### A table of distance to the site's neighbours and change in volume per atom for point defects in crystals that contain copper

The table lists distance to the site's neighbours and change in volume per atom for 13 point defects in crystals that contain copper. All values were obtained from PBEsol calculations in the unnamed code.

| crystal | crystal structure | defect | mean distance to neighbours (Å) | change in volume (%) |
|---|---|---|---|---|
| Mg6CuSb | Amm2 | 16.7% Cd | 3.07 | -3.047 |
| CuAg5Sn2 | Pm | 10% Au, +0.8% biaxial strain in the (001) plane | 2.92 | 0.082 |
| Cu2Sb | P4/nmm | 12.5% Pb | 2.81 | 0.687 |
| Al6CuRh | P4/mmm | Ge-doped, cell of 32 atoms | 2.80 | -0.155 |
| GaCuSe2 | I-42d | 25% Tl | 2.66 | 4.163 |
| CuPd | CsCl type | 3.12% Pt | 2.63 | 0.608 |
| CoCu2Ag | P3m1 | 25% Fe | 2.62 | 0.475 |
| CdCuAgSiS4 | I-4 | Sb-doped, cell of 32 atoms | 2.62 | 2.106 |
| Cu | fcc | Rh-doped, cell of 27 atoms | 2.55 | 1.103 |
| GaCuHg2S4 | I-4 | In-doped, cell of 32 atoms | 2.52 | 0.931 |
| Cu3PS4 | Pmn2_1 | 12.5% Sb | 2.50 | 4.549 |
| Cu3N | ReO3 type | Ag-doped, cell of 32 atoms | 2.04 | 1.746 |
| BaCu3O4 | Cmmm | Au-doped, cell of 32 atoms | 2.01 | 1.351 |

The data show a tendency for distance to the site's neighbours to be smaller where change in volume per atom is larger. Compared with In-doped GaCuHg2S4, GaCuSe2 with 25% Tl has a larger change in volume per atom (4.163 % versus 0.931 %) and yet a larger distance to the site's neighbours (2.66 Å versus 2.52 Å). With 3.07 Å, the distance to the site's neighbours of Mg6CuSb with 16.7% Cd is the largest in the set. At the other end, Au-doped BaCu3O4 has 2.01 Å.